**Computed density and volume per atom for crystals that contain potassium**

Using UPET at the PET-OMat-S level, we calculated the density and volume per atom of 9 crystals that contain potassium. The table summarizes the results. Mean atomic masses follow from the composition and are not outputs of the calculations.

| crystal | mean atomic mass (u) | density (g/cm³) | volume per atom (Å³) |
|---|---|---|---|
| K2LiSbI6 (Fm-3m) | 97 | 3.747 | 42.9 |
| RbKIBr (P4/mmm) | 83 | 3.037 | 45.3 |
| K6NbSbSe8 (R3) | 68 | 3.301 | 34.0 |
| K2Zn2CO (P-6m2) | 39 | 3.362 | 19.5 |
| K6ZnS4 (P6_3mc) | 39 | 2.178 | 29.7 |
| RbKVF6 (F-43m) | 32 | 2.481 | 21.5 |
| KNa (CsCl type) | 31 | 0.953 | 54.1 |
| KLiS (P4/nmm) | 26 | 1.965 | 22.0 |
| K2NaAlH6 (Fm-3m) | 13 | 1.663 | 13.4 |

In most cases, the mean atomic mass is higher where the density is higher. K2Zn2CO departs from this trend: its density of 3.362 g/cm³ exceeds the 3.037 g/cm³ of RbKIBr, yet its mean atomic mass of 39 u is lower than the 83 u of RbKIBr. Comparing RbKIBr with K2Zn2CO, the former has the heavier atoms yet the lower density. The difference in volume per atom, 45.3 Å³ versus 19.5 Å³, explains this. The density spans from 0.953 g/cm³ for KNa to 3.747 g/cm³ for K2LiSbI6.